Calculated with MACE-MPA-0+D3(BJ) in MACE, the density and mean nearest-neighbour distance of 8 crystals of space group Pa-3 are summarized in the following table. From the formula alone, the mean atomic mass is fixed, so it is not a computed result.

```
crystal  density (g/cm³)  mean atomic mass (u)  mean nearest-neighbour distance (Å)
CdTe2              6.710                   123                               2.8353
GeN2               6.355                    34                               1.7225
ZnSe2              5.910                    74                               2.4648
GaAs               5.671                    72                               2.4502
CdSe2              6.071                    90                               2.5266
AlAs               4.034                    51                               2.4406
CdS2               4.661                    59                               2.2842
CdO2               6.296                    48                               1.7751
```

The mean nearest-neighbour distance ranges from 1.7225 Å for GeN2 to 2.8353 Å for CdTe2. There is a clear tendency for the mean nearest-neighbour distance to be larger in crystals whose mean atomic mass is higher. One departure from this trend involves CdS2 and AlAs: although the mean atomic mass of CdS2 is higher (59 u versus 51 u), its mean nearest-neighbour distance, 2.2842 Å, is smaller than that of AlAs, 2.4406 Å.